Work function and density of states near the Fermi level of films that contain nitrogen

This data set contains 8 films that contain nitrogen. For each, CP2K with optB88-vdW provides the calculated work function and density of states near the Fermi level. The crystal structures come from an earlier relaxation with PBE.

```
crystal           crystal structure    film  work function (eV)  DOS within 0.2 eV of the Fermi level (states/eV per atom)
TaNbCN(11-20)                   R3m   4.7 Å                 4.5                                                       0.63
Hf2Ti2CN3(11-20)               R-3m   4.7 Å                 3.8                                                       0.55
ZrHf2CN2(10-10)               P-3m1   5.6 Å                 4.1                                                       0.50
NbN(10-10)                NiAs type   5.2 Å                 3.7                                                       0.77
ZrTa2N3(10-10)                P-62m  18.3 Å                 5.1                                                       0.35
Nb3CN2(010)                    Immm   8.8 Å                 3.6                                                       0.50
WMoN2(100)                     Imm2   8.6 Å                 4.8                                                       0.59
Ti3CN2(10-10)                 P-3m1   5.2 Å                 4.1                                                       0.52
```

The table's highest density of states near the Fermi level belongs to NbN(10-10) (0.77 states/eV per atom), its lowest to ZrTa2N3(10-10) (0.35 states/eV per atom). In these data, the work function does not follow the density of states near the Fermi level in any clear way.